Distance to the site's neighbours and change in volume per atom of point defects in crystals that contain selenium

Table of distance to the site's neighbours and change in volume per atom for 10 point defects in crystals that contain selenium. The calculations were done in CP2K with optB88-vdW.

```
crystal	crystal structure	defect	mean distance to neighbours (Å)	change in volume (%)
NbWSe3S	P3m1	16.7% Bi	3.0431	2.46
WMoTe2Se2	Pm	25% I	2.9130	6.33
WMoSe4	P-6m2	6.25% Sb	2.7913	1.65
HfSe2	CdI2 type	25% In	2.7848	1.34
Cd2TeSe	P-4m2	As-doped, −2.4% biaxial strain in the (001) plane, cell of 32 atoms	2.6199	-0.73
WSeS	P3m1	8.33% As	2.5620	-0.34
MoTeSe	P-6m2	12.5% As, −0.75% biaxial strain in the (0001) plane	2.5568	-1.31
W2TeSe3	P3m1	8.33% Cl	2.5382	-1.07
ReWMo2Se8	Imm2	12.5% P	2.4369	-3.82
NbWSe4	P-6m2	25% P	2.4245	-2.70
```

On the whole, crystals with a larger distance to the site's neighbours also have a larger change in volume per atom, though not every pair follows this. Not every pair follows it. For NbWSe3S with 16.7% Bi the distance to the site's neighbours is 3.0431 Å and for WMoTe2Se2 with 25% I it is 2.9130 Å, but the change in volume per atom of NbWSe3S with 16.7% Bi (2.46 %) is smaller than that of WMoTe2Se2 with 25% I (6.33 %). The distance to the site's neighbours runs from 2.4245 Å for NbWSe4 with 25% P up to 3.0431 Å for NbWSe3S with 16.7% Bi.